### Crystals of space group R-3m, calculated Drude plasma energy and product of resistivity and mean free path

For 12 crystals of space group R-3m, Drude plasma energy and product of resistivity and mean free path were calculated with PBEsol, using GPAW 26.7.0.

| crystal | Drude plasma energy (eV) | resistivity × mean free path (×10⁻¹⁶ Ω m²) |
|---|---|---|
| PdRuO2 | 4.752 | 8.3 |
| W4Mo | 7.709 | 7.8 |
| CoPdO2 | 3.494 | 22.7 |
| WB2 | 6.736 | 8.2 |
| Hf2CO | 6.064 | 12.1 |
| VMoC2 | 6.733 | 6.0 |
| Ti2Mo3 | 4.359 | 10.6 |
| HfTaC2 | 6.284 | 10.1 |
| GaInTe2 | 6.636 | 12.0 |
| AuPd | 6.046 | 9.1 |
| CaSi2 | 2.408 | 38.4 |
| ZrMoGe2 | 3.483 | 16.1 |

The Drude plasma energy and the product of resistivity and mean free path tend to move in opposite directions: a higher Drude plasma energy mostly comes with a smaller product of resistivity and mean free path. Compare GaInTe2 and PdRuO2: the Drude plasma energy is higher for GaInTe2 (6.636 eV, against 4.752 eV), but the product of resistivity and mean free path is larger (12.0 ×10⁻¹⁶ Ω m², against 8.3 ×10⁻¹⁶ Ω m²). The Drude plasma energy is highest for W4Mo, at 7.709 eV, and lowest for CaSi2, at 2.408 eV.